### Computed values of surface energy and work function for films that contain copper

The following table gives calculated values for the surface energy and work function of 9 films that contain copper. All values come from LDA calculations performed in GPAW.

```
crystal	crystal structure	film	surface energy (J/m²)	work function (eV)
BaSrCuO3(010)	Imm2	6.0 Å	1.113	3.5
Al5Cu(001)	P2/m	20.0 Å	0.939	4.2
NiCu4(100)	C2/m	10.7 Å	2.230	5.0
CuO(101)	P4_2/mmc	5.0 Å	0.788	5.9
Al2CoCu(010)	Cmmm	5.6 Å	2.215	4.7
Al6CuIrMo(100)	I4mm	8.0 Å	1.527	4.6
Hf2Cu(110)	I4/mmm	8.8 Å	2.223	4.2
SrCuAgSi(11-20)	R3m	8.4 Å	1.038	3.8
CuAgF4(001)	P2_1/c	10.6 Å	0.295	6.8
```

In these data the surface energy shows no consistent dependence on the work function. The work function ranges from 3.5 eV for BaSrCuO3(010) to 6.8 eV for CuAgF4(001).